**Films with (001) faces: electron affinity, minimum direct gap and ionisation energy**

For 9 films with (001) faces, the table gives the electron affinity, minimum direct gap and ionisation energy that Quantum ESPRESSO yields at the PBE level.

| crystal | crystal structure | film | electron affinity (eV) | minimum direct gap (eV) | ionisation energy (eV) |
|---|---|---|---|---|---|
| TiO2(001) | I4_1/amd | 12.1 Å | 4.793 | 1.79 | 6.2 |
| Ta3N5(001) | Cmcm | 15.5 Å | 3.527 | 1.43 | 4.8 |
| CO2(001) | P4_12_12 | 16.9 Å | 3.533 | 5.79 | 9.2 |
| SrTe2(001) | Pa-3 | 11.9 Å | 3.438 | 1.45 | 4.9 |
| KIO4(001) | I4_1/a | 9.7 Å | 5.248 | 2.55 | 7.8 |
| Sn(001) | diamond | 10.0 Å, H-capped | 4.469 | 0.37 | 4.8 |
| HfTiO4(001) | C2/m | 19.5 Å | 5.348 | 3.05 | 8.4 |
| MgSiO3(001) | C2/c | 5.0 Å | 2.529 | 3.25 | 5.8 |
| Si(001) | diamond | 12.2 Å, H-capped | 3.877 | 1.12 | 5.0 |

A larger minimum direct gap tends to go with a higher ionisation energy in this set. An exception is MgSiO3(001), whose minimum direct gap of 3.25 eV is larger than that of KIO4(001) (2.55 eV), while its ionisation energy, 5.8 eV, is lower than that of KIO4(001), 7.8 eV. The mean minimum direct gap reaches 3.29 eV among the 5 crystals that contain oxygen and 1.09 eV among the rest.